### Indium-doped crystals: change in volume per atom and distance to the site's neighbours

This entry collects calculated values of the change in volume per atom and distance to the site's neighbours for 9 indium-doped crystals. All calculations were carried out in GPAW 26.7.0 at the PBE level.

| crystal | crystal structure | defect | change in volume (%) | mean distance to neighbours (Å) |
|---|---|---|---|---|
| Cu2ZnSnS4 | I-42m | In-doped, cell of 32 atoms | 2.508 | 2.515 |
| SnSe | rock salt | In-doped, cell of 32 atoms | -0.397 | 3.031 |
| Ge3N4 | P6_3/m | In-doped, cell of 28 atoms | 3.383 | 2.058 |
| TaSiC2 | P6_3mc | In-doped, cell of 32 atoms | 2.722 | 2.192 |
| AlGa | R-3m | In-doped, cell of 32 atoms | 2.024 | 3.006 |
| SiGe2Sn | R3m | In-doped, cell of 28 atoms | 1.658 | 2.662 |
| AlGaSbAs | P3m1 | In-doped, cell of 36 atoms | 1.104 | 2.736 |
| Si4Ge3C | P-43m | In-doped, cell of 32 atoms | 1.893 | 2.295 |
| CdTe | zinc blende | In-doped, cell of 32 atoms | 1.399 | 2.941 |

Of all entries, the distance to the site's neighbours is largest for In-doped SnSe and smallest for In-doped Ge3N4, the values being 3.031 Å and 2.058 Å respectively. Taken as a whole, the data suggest that a larger distance to the site's neighbours is usually accompanied by a smaller change in volume per atom. An exception is In-doped AlGa compared with In-doped SiGe2Sn: its distance to the site's neighbours is larger, 3.006 Å against 2.662 Å, yet its change in volume per atom, 2.024 %, is larger than the 1.658 % of In-doped SiGe2Sn.